**Table of minimum optical phonon frequency and lattice parameter a for crystals of space group P-4m2 that contain selenium**

This table gives the minimum optical phonon frequency and lattice parameter a of 6 crystals of space group P-4m2 that contain selenium as calculated with PET-OMat-S+D3(BJ) in UPET. Mean atomic masses were worked out from the formulas and do not depend on the method of calculation.

\begin{tabular}{lrrr}
\hline
crystal & min. optical phonon at Γ (cm⁻¹) & a (Å) & mean atomic mass (u) \\
\hline
Hg2TeSe & 16.14 & 4.5093 & 152 \\
CsMgAgSe2 & -60.76 & 4.6530 & 85 \\
CsRbMgSe2 & 46.70 & 4.9272 & 80 \\
CsNaMgSe2 & -56.75 & 4.7191 & 68 \\
Zn2SeS & 75.46 & 3.9038 & 60 \\
Al3CuP2Se2 & 61.56 & 3.8700 & 46 \\
\hline
\end{tabular}

The highest minimum optical phonon frequency in this set belongs to Zn2SeS (75.46 cm⁻¹) and the lowest to CsMgAgSe2 (-60.76 cm⁻¹). In most pairs of crystals, the one with the higher minimum optical phonon frequency has the lower mean atomic mass. Hg2TeSe and CsMgAgSe2 go against this tendency: Hg2TeSe has the higher minimum optical phonon frequency (16.14 cm⁻¹ against -60.76 cm⁻¹), yet its mean atomic mass is higher, 152 u against 85 u. If only the 3 crystals that contain magnesium are taken, the mean minimum optical phonon frequency is -23.60 cm⁻¹. For the crystals that remain it is 51.05 cm⁻¹. In the phonon table, negative frequencies stand for imaginary ones. An imaginary frequency means that the structure is not stable in this form. These results say nothing about whether every crystal listed can be made. Some are known only from calculations.